**Calculated mean nearest-neighbour distance, band gap and density for crystals of two elements**

The table listed the mean nearest-neighbour distance, band gap and density of 12 crystals of two elements, calculated with PBEsol+D3(BJ) in GPAW. The column of mean atomic masses was obtained from the formulas, not from the calculations.

```
crystal,structure,mean nearest-neighbour distance (Å),band gap (eV),density (g/cm³),mean atomic mass (u)
Al2Pb,CdI2 type,2.890,0.000,6.90,87
MgAg,CsCl type,2.791,0.000,6.56,66
CdTe,zinc blende,2.768,0.781,6.10,120
InAs,zinc blende,2.605,0.000,5.79,95
Li2Ga,Cmcm,2.593,0.000,3.25,28
GaAs,zinc blende,2.441,0.590,5.36,72
AlAs,wurtzite,2.437,1.635,3.79,51
CaO,rock salt,2.366,3.569,3.52,28
InN,rock salt,2.304,0.197,8.75,64
GaN,rock salt,2.110,0.568,7.40,42
BAs,zinc blende,2.052,1.059,5.35,43
AlN,rock salt,2.013,4.659,4.17,20
```

The crystals with the higher mean atomic mass generally also had the larger mean nearest-neighbour distance. Compared with Li2Ga, InN had a higher mean atomic mass, 64 u against 28 u, but a smaller mean nearest-neighbour distance, 2.304 Å against 2.593 Å, contrary to the tendency. BAs and CaO likewise did not follow the tendency: with 43 u against 28 u, BAs had the higher mean atomic mass, while its mean nearest-neighbour distance was smaller, at 2.052 Å against 2.366 Å for CaO. The largest mean nearest-neighbour distance was calculated for Al2Pb, at 2.890 Å, and the smallest mean nearest-neighbour distance for AlN, at 2.013 Å. Down the group, the mean nearest-neighbour distance rose at every step: AlN 2.013 Å, GaN 2.110 Å, InN 2.304 Å.